The table below lists the substitution energy, change in volume per atom and density of states near the Fermi level of 12 nitrogen-doped crystals, all calculated with r2SCAN in the unnamed plane-wave code.

```
crystal      crystal structure                                                               defect  substitution energy (eV)  change in volume (%)  DOS within 0.4 eV of the Fermi level (states/eV per atom)
Y2BiO2                  I4/mmm  N-doped, −0.75% biaxial strain in the (001) plane, cell of 25 atoms                      4.29                 2.270                                                       0.13
ZrH2                    I4/mmm                                            N-doped, cell of 48 atoms                     −1.49                 1.794                                                       0.28
LiInO                   P4/mmm                                            N-doped, cell of 24 atoms                      4.51                 0.963                                                       0.19
La3GaO                   Pm-3m                                            N-doped, cell of 35 atoms                      2.63                 0.505                                                       0.62
Sc3InO                   Pm-3m                                            N-doped, cell of 35 atoms                      1.60                 0.216                                                       0.64
HfWGeC                     R3m                                            N-doped, cell of 28 atoms                     −0.40                −0.221                                                       0.34
Pt2Si3Sn2C3               P3m1                                            N-doped, cell of 40 atoms                     −2.66                −0.437                                                       0.20
ZnSiCS                     R3m                                            N-doped, cell of 28 atoms                     −2.08                −0.579                                                       0.14
NbWSi2C4                  P3m1                                            N-doped, cell of 32 atoms                     −1.56                −0.620                                                       0.30
NbSi3C4                   P3m1                                            N-doped, cell of 32 atoms                     −2.22                −0.663                                                       0.20
Mo3B                      Cmcm                                            N-doped, cell of 24 atoms                      1.16                −0.783                                                       0.61
Ga3BSbP3                  Pmm2                                            N-doped, cell of 32 atoms                      1.16                −1.066                                                       0.18
```

A first guess might be that substitution energy and density of states near the Fermi level go together, but in this table they show no clear relation. Looking down the column, N-doped Sc3InO has the highest density of states near the Fermi level in the table (0.64 states/eV per atom), while N-doped Y2BiO2 has the lowest (0.13 states/eV per atom). All defects here are neutral. Their energies refer to atoms exchanged with the pure elements.